Calculations with r2SCAN in the unnamed code have given us the band gap and electronic permittivity of 6 crystals of two elements, which are set out in the table below. The structures used here were relaxed beforehand with PBEsol. The mean atomic mass in the table is not a result of the calculations but follows directly from the formula.

| crystal | structure | mean atomic mass (u) | band gap (eV) | electronic relative permittivity |
|---|---|---|---|---|
| AlP | wurtzite | 29 | 2.294 | 7.376 |
| GaN | wurtzite | 42 | 2.348 | 5.424 |
| Ge3N4 | P6_3/m | 39 | 2.603 | 4.806 |
| Si3N4 | Fd-3m | 20 | 4.009 | 4.912 |
| BN | wurtzite | 12 | 5.724 | 4.461 |
| CaF2 | Pnma | 26 | 8.800 | 2.332 |

The band gap ranges from 2.294 eV for AlP up to 8.800 eV for CaF2. The table suggests that a larger band gap goes, more often than not, with a lower electronic permittivity. This tendency does not hold everywhere. Si3N4 has a larger band gap than Ge3N4 (4.009 eV against 2.603 eV), yet its electronic permittivity of 4.912 is higher than the 4.806 of Ge3N4.